The table below lists the band gaps of 14 crystals that contain caesium, as calculated with G0W0@PBEsol in VASP. It should be mentioned that the crystal structures had been relaxed with r2SCAN before these values were calculated. The mean atomic mass requires no calculation of the kind described above, since it is fixed by the formula.

```
crystal           structure  mean atomic mass (u)  band gap (eV)
Cs3Bi                 Fm-3m                   152            0.8
Cs3Sb                 Fm-3m                   130            1.3
Cs3As                 Fm-3m                   118            1.2
CsPbBr3    cubic perovskite                   116            2.6
CsSnBr3    cubic perovskite                    98            1.1
Cs2PtC2               P-3m1                    97            1.8
CsCaBr3    cubic perovskite                    83            6.7
CsInS2               I4/mcm                    78            3.4
CsF               rock salt                    76            8.3
Cs2AlGaS4                C2                    61            5.0
Cs2SnF6               Fm-3m                    55            9.8
CsNbO3                 Amm2                    55            5.7
CsCaF3     cubic perovskite                    46           10.4
Cs2SiF6               Fm-3m                    45           11.0
```

The band gap ranges from 0.8 eV for Cs3Bi to 11.0 eV for Cs2SiF6. In most cases, the crystals whose band gap is larger are those whose mean atomic mass is lower. One exception is Cs3Sb. Its band gap of 1.3 eV exceeds the 1.1 eV of CsSnBr3, while its mean atomic mass, at 130 u, is higher than that of CsSnBr3, at 98 u.